Below are the calculated formation energy and density of 10 crystals of space group R3m that contain phosphorus. All values come from PBEsol calculations in the unnamed code.

```
crystal      formation energy (eV/atom)  density (g/cm³)
CdSnAsP                         -0.0545             5.26
In5Sb2P3                        -0.1015             5.23
Ga7Sb2As2P3                     -0.2451             5.00
B7Sb2As2P3                       0.0144             4.81
Cu4GeP10                        -0.1173             4.23
Cu4SiP10                        -0.1150             4.02
Al4Sb2PN                        -0.1330             3.79
Al7Sb2As2P3                     -0.3519             3.42
Al5Sb2P3                        -0.3191             3.31
Al6GaP7                         -0.5536             2.60
```

The highest formation energy belongs to B7Sb2As2P3 (0.0144 eV/atom). The lowest belongs to Al6GaP7 (-0.5536 eV/atom). In general, the density is higher where the formation energy is higher. Cu4SiP10 and Ga7Sb2As2P3 run against this tendency. The formation energy is -0.1150 eV/atom for Cu4SiP10 and -0.2451 eV/atom for Ga7Sb2As2P3, but the density of Cu4SiP10, 4.02 g/cm³, is lower than that of Ga7Sb2As2P3, 5.00 g/cm³. The formation energy neither rises nor falls consistently down the group in the series B7Sb2As2P3 0.0144 eV/atom, Al7Sb2As2P3 -0.3519 eV/atom, Ga7Sb2As2P3 -0.2451 eV/atom.